# Formation energies for crystals of space group P6_3/mmc

The table below gives calculated formation energies for 9 crystals of space group P6_3/mmc, obtained with r2SCAN as implemented in GPAW. Mean atomic mass depends only on the formula, so it is listed as given rather than computed.

```
crystal  mean atomic mass (u)  formation energy (eV/atom)
Sn2CS                    70.4                      0.5097
NaSb                     72.4                      0.2765
PdSb                    114.1                     -0.1517
Ni2Ge                    63.3                     -0.2286
MgReN2                   59.6                     -0.4317
Hf2PbC                  144.0                     -0.7629
ZrMoN2                   53.8                     -1.0255
BaZrSe3                  93.1                     -1.8809
CsBr                    106.4                     -2.0635
```

Across the set, formation energy ranges from -2.0635 eV/atom for CsBr to 0.5097 eV/atom for Sn2CS. Within this table, formation energy and mean atomic mass show no clear relationship.